## Table of elastic constant C11 and minimum direct gap: crystals that contain lead

The table below gives the elastic constant C11 and minimum direct gap of 8 crystals that contain lead. All values were calculated with PBE in VASP 6.6.1.

| crystal | C11 (GPa) | minimum direct gap (eV) |
|---|---|---|
| CdPbF4 (P4/mmm) | 107.9 | 3.544 |
| Mg2PbSe3 (P-3m1) | 91.9 | 1.255 |
| PbTe (zinc blende) | 26.8 | 1.202 |
| PbF2 (fluorite) | 103.3 | 4.561 |
| CaPbF4 (P4/mmm) | 104.2 | 4.799 |
| CdPbSe2 (R-3m) | 80.7 | 0.746 |
| Pb2TeSe (R-3m) | 74.7 | 0.642 |
| CaPbS2 (P4/mmm) | 97.6 | 0.772 |

In most cases, the crystals with a larger minimum direct gap are also those with a higher elastic constant C11. One exception is PbTe. Its minimum direct gap is larger than that of CdPbSe2 (1.202 eV against 0.746 eV), and still its elastic constant C11, at 26.8 GPa, is lower than that of CdPbSe2, at 80.7 GPa. Of the crystals in the table, CdPbF4 has the highest elastic constant C11 (107.9 GPa) and PbTe the lowest (26.8 GPa).